Calculated minimum direct gaps of crystals that contain arsenic

For 12 crystals that contain arsenic I have computed the minimum direct gaps with PW91, using GPAW 26.7.0. The results are collected in the table below. The geometries come from an earlier relaxation with PBEsol. I have included the mean atomic mass for reference. It is taken from the formula, not computed.

| crystal | minimum direct gap (eV) | mean atomic mass (u) |
|---|---|---|
| GaInAsP (Cm) | 0.19 | 72.6 |
| NaSrAs (P-62m) | 0.96 | 61.8 |
| AlGa4As5 (I-4) | 0.79 | 68.0 |
| Al2GaAsP2 (P3m1) | 1.71 | 43.4 |
| Ga2AsP (R3m) | 1.02 | 61.3 |
| Ga2InAs2P (I-4m2) | 0.42 | 72.5 |
| AlGa7As8 (P3m1) | 0.58 | 69.7 |
| InB5As6 (Cm) | 1.04 | 51.5 |
| Mg4ZnCdAs4 (Pm) | 0.55 | 57.5 |
| AlGaSbAs (Pmm2) | 0.33 | 73.3 |
| GaInAsP (Pm) | 0.31 | 72.6 |
| Li2NbAsO6 (R3) | 3.08 | 27.8 |

No crystal in the table exceeds Li2NbAsO6 in minimum direct gap (3.08 eV), and none falls below GaInAsP (Cm) (0.19 eV). There is a tendency, though not a strict one, for the minimum direct gap to decrease as the mean atomic mass increases. Consider NaSrAs and Mg4ZnCdAs4. The mean atomic mass is 61.8 u for NaSrAs and 57.5 u for Mg4ZnCdAs4, so NaSrAs has the higher mean atomic mass. Its minimum direct gap, however, is larger: 0.96 eV, as against 0.55 eV. Among the crystals that contain gallium, of which there are 8, the minimum direct gap averages 0.67 eV, while among the rest it averages 1.41 eV.